Elastic constant C12 and maximum zone-centre phonon frequency without LO shift computed for a set of crystals that contain tantalum

The table lists elastic constant C12 and maximum zone-centre phonon frequency without LO shift for 15 crystals that contain tantalum, calculated with MACE-MPA-0 in MACE 0.3.16. Whether every crystal considered here can be made is not something these calculations can establish, and some exist only on paper.

| crystal | C12 (GPa) | max. phonon at Γ, no LO shift (cm⁻¹) |
|---|---|---|
| TaPd3 (I4/mmm) | 211.0 | 190.2 |
| CaTaFe4 (F-43m) | 120.3 | 267.4 |
| Ta2Nb2C3 (R3m) | 212.6 | 680.2 |
| LiTaSe3 (R3c) | 29.2 | 269.9 |
| Ta2CuAgO6 (R32) | 128.8 | 850.3 |
| TiTa3O8 (P4/mmm) | 296.6 | 585.1 |
| TaAlCoAg (F-43m) | 182.9 | 242.9 |
| TaPt4Ge (P-6m2) | 254.6 | 159.6 |
| Ta2VN3 (P3) | 245.2 | 576.4 |
| Ti2TaCN2 (P3m1) | 181.4 | 547.2 |
| TaCo3Ru3Mo (P4mm) | 184.7 | 215.5 |
| TaAlCo6 (P-6m2) | 184.9 | 325.2 |
| TaNb2MoC3 (R3m) | 186.0 | 593.7 |
| TaHg3 (Cu3Au type) | 99.5 | 116.7 |
| TaVO4 (P-42_1m) | 172.7 | 823.9 |

In maximum zone-centre phonon frequency without LO shift, the table spans from TaHg3, at 116.7 cm⁻¹, up to Ta2CuAgO6, at 850.3 cm⁻¹. Sorting the crystals by maximum zone-centre phonon frequency without LO shift does not bring any clear order into their elastic constants C12.